The following table gathers 6 crystals of space group P4/mmm that contain nitrogen. For each of them, the Fermi velocity, density of states near the Fermi level and lattice parameter a were obtained by calculation with AM05 in Quantum ESPRESSO.

| crystal | mean Fermi velocity (×10⁵ m/s) | DOS within 0.2 eV of the Fermi level (states/eV per atom) | a (Å) |
|---|---|---|---|
| TiTaN2 | 8.2 | 0.440 | 3.0434 |
| ZrHfCN | 8.6 | 0.230 | 3.2391 |
| ZrNbCN | 7.9 | 0.357 | 3.1733 |
| HfTiN2 | 7.7 | 0.389 | 3.0959 |
| ZrMoCN | 6.0 | 0.459 | 3.1145 |
| ZrSiCN | 10.8 | 0.165 | 3.0529 |

Of all the crystals in the table, ZrHfCN has the largest lattice parameter a, 3.2391 Å, and TiTaN2 the smallest, 3.0434 Å. One looks in vain here for a clear link between the lattice parameter a and the density of states near the Fermi level. Whether all of these crystals can be made is not something a calculation of this kind can show, and some are known only on paper.